All values of change in volume per atom and distance to the site's neighbours in this table come from SevenNet-l3i5 calculations performed with SevenNet 0.13.0 on 9 zinc-doped crystals.

```
crystal   crystal structure                      defect  change in volume (%)  mean distance to neighbours (Å)
Al6GaAs7                R3m  Zn-doped, cell of 42 atoms                 0.012                            2.500
Li3TaO4               I-43m  Zn-doped, cell of 32 atoms                 2.286                            2.185
GaAlN2                P-4m2  Zn-doped, cell of 32 atoms                 1.022                            2.034
Al5As3P2                R3m  Zn-doped, cell of 40 atoms                -0.134                            2.439
LaCuO2                 R-3m  Zn-doped, cell of 32 atoms                 0.164                            1.804
Na3CuO2                R-3c  Zn-doped, cell of 24 atoms                 1.197                            1.801
Al3GaO6                  Cm  Zn-doped, cell of 40 atoms                 0.816                            2.101
MgAg3                  Cmmm  Zn-doped, cell of 32 atoms                -0.797                            2.919
AlGaNi2             Heusler  Zn-doped, cell of 32 atoms                -0.040                            2.530
```

Moving to entries with a larger distance to the site's neighbours, one usually finds that the change in volume per atom is smaller. This does not hold for Zn-doped Li3TaO4 compared with Zn-doped LaCuO2. With a larger distance to the site's neighbours, 2.185 Å versus 1.804 Å, Zn-doped Li3TaO4 nonetheless has a larger change in volume per atom, 2.286 % versus 0.164 %. At the upper end of the range of distance to the site's neighbours lies Zn-doped MgAg3 with 2.919 Å, and at the lower end Zn-doped Na3CuO2 with 1.801 Å.